Table of defect formation energy and gap between filled and empty levels for point defects in crystals that contain zinc

For 18 point defects in crystals that contain zinc, defect formation energy and gap between filled and empty levels were computed with PBEsol, using Quantum ESPRESSO, and are collected below.

| crystal | crystal structure | defect | defect formation energy (eV) | gap between filled and empty levels (eV) |
|---|---|---|---|---|
| ZnCdO2 | P3m1 | Li interstitial, cell of 37 atoms | -1.56 | 0.000 |
| ZnHgS2 | P3m1 | Hg vacancy, cell of 35 atoms | 2.13 | 0.000 |
| SrZn2P2 | P-3m1 | Sr vacancy, cell of 29 atoms | 4.40 | 0.000 |
| MgZnCd2O4 | Pm | Cd vacancy (site 2 of 2), cell of 31 atoms | 4.81 | 0.000 |
| Ti6ZnSn | P-6m2 | Ti vacancy (site 2 of 2), cell of 23 atoms | 2.08 | 0.000 |
| Zn3TeSeS | P3m1 | Te-on-Se antisite, cell of 24 atoms | 0.69 | 0.432 |
| InGaZnO4 | R3m | O vacancy (next to 1 Ga and 3 Zn), cell of 27 atoms | 4.34 | 0.642 |
| MgZn4Cd3O8 | P3m1 | O vacancy (next to 3 Cd and 1 Zn), cell of 31 atoms | 2.14 | 0.663 |
| Zn3HgSeS3 | P3m1 | S-on-Se antisite, cell of 32 atoms | -0.30 | 0.756 |
| MgZnSn2O6 | R3 | Sn-on-Zn antisite, cell of 40 atoms | 1.77 | 0.795 |
| MgZn2O3 | P3m1 | Zn-on-Mg antisite (site 1 of 2), cell of 36 atoms | 2.36 | 1.127 |
| Mg3Zn5Se4S4 | Pm | O interstitial, cell of 33 atoms | -0.83 | 1.585 |
| Mg3ZnTe2S2 | Cmm2 | S interstitial, cell of 33 atoms | 0.12 | 1.653 |
| Zn2SeS | P-4m2 | Se vacancy, cell of 31 atoms | 3.43 | 1.872 |
| MgZnO2 | P3m1 | Mg-on-Zn antisite, cell of 36 atoms | -2.40 | 1.909 |
| MgZn3O4 | Pmm2 | O vacancy (next to 1 Mg and 3 Zn), −1% biaxial strain in the (001) plane, cell of 31 atoms | 4.20 | 2.029 |
| Mg3Zn2O5 | R-3m | Mg-on-Zn antisite, cell of 40 atoms | -2.88 | 2.566 |
| ZnSiO3 | R32 | O vacancy (4-fold site), cell of 39 atoms | 4.18 | 2.792 |

Knowing the gap between filled and empty levels of a crystal here says little about its defect formation energy. At the top of the range sits the Cd vacancy in MgZnCd2O4, with a defect formation energy of 4.81 eV. The Mg-on-Zn antisite in Mg3Zn2O5 is at the bottom with -2.88 eV. Although the Se vacancy in Zn2SeS and the Mg-on-Zn antisite in MgZnO2 hardly differ in gap between filled and empty levels (1.872 eV versus 1.909 eV), their defect formation energy values, 3.43 eV and -2.40 eV, are clearly different. For the defect energies, atoms are exchanged with the pure elements and the defects are neutral.